For 15 crystals of space group I4/m, the density, mean nearest-neighbour distance and density of states near the Fermi level given here were calculated with r2SCAN, using VASP. The mean atomic mass is not a result of the calculations but follows directly from the formula.

\begin{tabular}{lrrrr}
\hline
crystal & density (g/cm³) & mean nearest-neighbour distance (Å) & mean atomic mass (u) & DOS within 0.2 eV of the Fermi level (states/eV per atom) \\
\hline
Ca2LiRuO6 & 4.28 & 1.995 & 28 & 0.32 \\
ZrTi4N5 & 5.80 & 2.099 & 35 & 0.42 \\
Ti4NbN5 & 6.01 & 2.112 & 35 & 0.36 \\
Zr4CrN5 & 6.96 & 2.214 & 49 & 0.32 \\
Sr2NiReO6 & 7.03 & 2.072 & 52 & 0.38 \\
La2ScRuO6 & 6.76 & 2.122 & 52 & 0.13 \\
Ba2NbSnO6 & 6.51 & 2.183 & 58 & 0.17 \\
La2InRuO6 & 7.40 & 2.131 & 59 & 0.44 \\
Zr4HfN5 & 8.52 & 2.261 & 61 & 0.34 \\
Nb5S4 & 6.34 & 2.516 & 66 & 0.50 \\
Cu4Mo & 9.35 & 2.490 & 70 & 0.79 \\
Cu4TeSe5 & 6.92 & 2.566 & 78 & 0.51 \\
ZrHf4N5 & 12.53 & 2.239 & 88 & 0.30 \\
Ag4Mo & 10.04 & 2.902 & 105 & 0.45 \\
Au4Mo & 17.21 & 2.843 & 177 & 1.02 \\
\hline
\end{tabular}

Ag4Mo shows the largest mean nearest-neighbour distance in the table (2.902 Å), while the smallest belongs to Ca2LiRuO6 (1.995 Å). As a rule, though with some exceptions, the crystals with the larger mean nearest-neighbour distances also have the higher mean atomic masses.

Nb5S4 goes against this trend. Its mean nearest-neighbour distance is larger than that of ZrHf4N5, 2.516 Å against 2.239 Å. Yet its mean atomic mass is lower, 66 u against 88 u. A further case of this kind is Ti4NbN5 compared with Sr2NiReO6. Although Ti4NbN5 has the larger mean nearest-neighbour distance of the two, at 2.112 Å against 2.072 Å, its mean atomic mass is lower, at 35 u against 52 u.